## Calculated band gap, surface energy relative to the bulk and H2 and ionisation energy of films with (010) faces

Listed below are 8 films with (010) faces together with their band gap, surface energy relative to the bulk and H2 and ionisation energy. Each value comes from a calculation with PBE in Quantum ESPRESSO 7.5.

| crystal | crystal structure | film | band gap (eV) | surface energy against bulk and H2 (J/m²) | ionisation energy (eV) |
|---|---|---|---|---|---|
| Si2GeSn3(010) | Imm2 | 6.5 Å, H-capped | 0.4 | 0.33 | 4.34 |
| SiGe5(010) | Imm2 | 18.2 Å, H-capped | 0.5 | 0.33 | 4.36 |
| Si3Ge(010) | Imm2 | 19.3 Å, H-capped | 0.4 | 0.19 | 4.42 |
| SiGe(010) | Pmm2 | 21.8 Å, H-capped | 0.8 | 0.22 | 4.46 |
| GeSn(010) | Imm2 | 6.6 Å, H-capped | 0.8 | 0.40 | 4.61 |
| Ge2Sn(010) | Imm2 | 6.4 Å, H-capped | 0.7 | 0.43 | 4.71 |
| SiSn(010) | Imm2 | 3.7 Å, H-capped | 1.7 | 0.19 | 5.05 |
| Si7Ge(010) | Cmm2 | 4.7 Å, H-capped | 1.1 | 0.38 | 5.07 |

The ionisation energy does not follow the surface energy relative to the bulk and H2 in any clear way across this set.